# Calculated layer spacing, band gap, interlayer binding energy and mean nearest-neighbour distance of sheets that contain selenium

For 8 sheets that contain selenium, the layer spacing, band gap, interlayer binding energy and mean nearest-neighbour distance were calculated with r2SCAN+rVV10 using VASP 6.6.1, and the results are gathered in the following table.

| crystal | form | layer spacing (Å) | band gap (eV) | binding energy of the two layers (J/m²) | mean nearest-neighbour distance (Å) |
|---|---|---|---|---|---|
| Ge2BiSbSe5 | parallel, Se over Sb | 16.499 | 0.604 | 0.2809 | 2.8035 |
| BiSbTe2Se | parallel, Te over Se | 10.249 | 0.658 | 0.2953 | 3.0153 |
| TaSe2 | turned 180°, Se over a hollow | 6.429 | 0.000 | 0.3432 | 2.5968 |
| PtSeS | turned 180°, Se over S | 6.368 | 1.094 | 0.1709 | 2.4378 |
| PtSe2 | parallel, Se over a deeper Se | 5.443 | 0.681 | 0.3185 | 2.5106 |
| InSe | turned 180°, Se over Se | 9.238 | 1.675 | 0.1330 | 2.6446 |
| ZrSeS | turned 180°, S over S | 6.122 | 1.006 | 0.2540 | 2.6083 |
| GeSb2Se4 | parallel, Se over a deeper Se | 13.302 | 0.000 | 0.3118 | 2.7646 |

Within this set, TaSe2 has the highest interlayer binding energy, at 0.3432 J/m², whereas InSe has the lowest interlayer binding energy, at 0.1330 J/m². On the whole, crystals with a higher interlayer binding energy tend to have a smaller band gap, although the tendency is not without exceptions. The comparison between PtSe2 and Ge2BiSbSe5 does not fit this picture. The interlayer binding energy of PtSe2 is 0.3185 J/m², higher than the 0.2809 J/m² of Ge2BiSbSe5, but the band gap of PtSe2 is larger, at 0.681 eV compared with 0.604 eV.